The table below lists the minimum direct gap and ionisation energy of 17 films that contain tin, as calculated with HSE06@PBE in GPAW 26.7.0. The structures used here are those obtained from a previous relaxation with PBE.

```
crystal,crystal structure,film,minimum direct gap (eV),ionisation energy (eV)
Rb2SnF6(10-10),P-3m1,5.4 Å,7.61,8.996
Zr2SiSnO8(100),I-4m2,10.2 Å,4.46,8.122
CsKSnCl6(110),F-43m,7.4 Å,4.07,8.207
Tl2SnCl6(111),Fm-3m,17.8 Å,3.84,8.282
CdMoSnO6(11-20),P312,8.0 Å,3.50,8.579
MgSn2O3(010),P2_1/m,4.0 Å,3.44,5.603
GeSnO4(110),I4_1md,9.4 Å,3.06,9.341
BaAg2SnSe4(010),I222,3.9 Å,2.83,6.351
Si3Sn(11-20),R3m,"4.1 Å, H-capped",2.69,5.471
SnPbO2(110),Imma,5.9 Å,2.69,4.986
CdSnO3(100),C2/m,11.6 Å,2.16,8.230
SnSeS(110),Imma,5.4 Å,1.77,6.373
Cs2SnI4Br2(101),I4/mmm,6.8 Å,1.60,6.357
SnS(010),Pnma,6.0 Å,1.52,5.533
SnSe2(001),Fd-3m,5.5 Å,1.44,6.124
Ge2SnTe2Se(010),Cm,4.2 Å,1.38,4.855
SnPbSeS(11-20),R3m,12.8 Å,1.34,4.836
```

Crystals with a larger minimum direct gap tend, on the whole, to have a higher ionisation energy as well. Zr2SiSnO8(100) departs from this trend. Its minimum direct gap is larger than that of GeSnO4(110) (4.46 eV against 3.06 eV), yet its ionisation energy is lower (8.122 eV against 9.341 eV).

The comparison of MgSn2O3(010) with CdSnO3(100) likewise departs from the trend. Here MgSn2O3(010) exhibits the larger minimum direct gap (3.44 eV versus 2.16 eV), yet its ionisation energy of 5.603 eV is lower than the 8.230 eV found for CdSnO3(100). CdMoSnO6(11-20) and MgSn2O3(010) have nearly the same minimum direct gap, 3.50 eV and 3.44 eV, yet clearly different values of ionisation energy, 8.579 eV and 5.603 eV. Within this set, the largest minimum direct gap belongs to Rb2SnF6(10-10) (7.61 eV), while the smallest minimum direct gap is found for SnPbSeS(11-20) (1.34 eV). Of the crystals in the table, 3 contain sulfur. Their mean minimum direct gap is 1.54 eV, while that of the remaining crystals is 3.20 eV.